We calculated the lattice parameters a of 6 crystals of space group P4_2/mnm with PBEsol+U, using the unnamed plane-wave code, and list them in the following table. Unlike the calculated columns, the mean atomic mass comes from the formula.

```
crystal	a (Å)	mean atomic mass (u)
HfO2	4.83	70.2
SnO2	4.77	50.2
TiO2	4.59	26.6
VO2	4.54	27.6
GeO2	4.43	34.9
SiO2	4.19	20.0
```

- The lattice parameter a is usually larger where the mean atomic mass is higher.
- GeO2 runs against this trend: its mean atomic mass is higher than that of TiO2 (34.9 u against 26.6 u), yet its lattice parameter a is smaller (4.43 Å against 4.59 Å).
- The largest lattice parameter a in the table belongs to HfO2 (4.83 Å), the smallest lattice parameter a to SiO2 (4.19 Å).